## Calculation of transverse speed of sound and basal-plane Drude plasma energy for crystals of space group P-6m2

The transverse speed of sound and basal-plane Drude plasma energy of 10 crystals of space group P-6m2 have been calculated with PBEsol, using VASP 6.6.1. The results are collected in the following table.

| crystal | transverse speed of sound (km/s) | basal-plane Drude plasma energy (eV) |
|---|---|---|
| ZrTiN2 | 4.8 | 3.5 |
| Ta2MoN3 | 3.9 | 4.3 |
| Ta2NbCN2 | 4.2 | 4.6 |
| AlMoC2 | 4.1 | 5.1 |
| CoCu2Ag | 2.4 | 6.6 |
| W2MoN3 | 3.5 | 7.1 |
| GaAg2Au | 1.6 | 7.2 |
| NiRu5 | 3.8 | 7.6 |
| PtRu5 | 3.5 | 7.8 |
| In2CuAg | 1.3 | 8.1 |

The lowest transverse speed of sound was calculated for In2CuAg and the highest for ZrTiN2, with values of 1.3 km/s and 4.8 km/s respectively. A tendency is seen for the basal-plane Drude plasma energy to fall as the transverse speed of sound rises: a higher transverse speed of sound mostly goes with a lower basal-plane Drude plasma energy. Against the trend, a higher transverse speed of sound is found for NiRu5 than for CoCu2Ag (3.8 km/s and 2.4 km/s), whereas the basal-plane Drude plasma energy of NiRu5 is higher: 7.6 eV, compared with 6.6 eV. Among the crystals, 3 contain silver. Their mean transverse speed of sound is 1.8 km/s, against 4.0 km/s for the remainder.